**The density, volume per atom and band gap of crystals that contain oxygen**

For 8 crystals that contain oxygen, we calculated the density, volume per atom and band gap with AM05, using SIESTA. The results are collected in the table below. The mean atomic mass needs no calculation beyond the formula of each crystal. The band gaps reported here come from AM05, which usually places them lower than measurements do.

| crystal | density (g/cm³) | mean atomic mass (u) | volume per atom (Å³) | band gap (eV) |
|---|---|---|---|---|
| Ti4SN4O (Cm) | 2.94 | 29.56 | 16.70 | 1.78 |
| Nb2O5 (Pmmn) | 4.51 | 37.97 | 13.98 | 2.02 |
| BeNiO2 (P3m1) | 4.92 | 24.93 | 8.41 | 0.00 |
| Cu4SO (P-43m) | 5.36 | 50.37 | 15.60 | 1.23 |
| TiSnO3 (cubic perovskite) | 5.95 | 42.91 | 11.98 | 1.02 |
| TiRuWMoO8 (Pm) | 7.15 | 46.39 | 10.77 | 0.00 |
| TaInO4 (P2/c) | 8.15 | 59.96 | 12.22 | 3.45 |
| WO2 (rutile) | 10.87 | 71.95 | 10.99 | 0.00 |

The volume per atom and the band gap largely go together in this set: a larger volume per atom usually comes with a larger band gap. One exception is given by Ti4SN4O and TaInO4: the volume per atom is larger for Ti4SN4O (16.70 Å³) than for TaInO4 (12.22 Å³), while the band gap is smaller for Ti4SN4O (1.78 eV) than for TaInO4 (3.45 eV). At the top end of the volume per atom values sits Ti4SN4O with 16.70 Å³. At the bottom end is BeNiO2 with 8.41 Å³.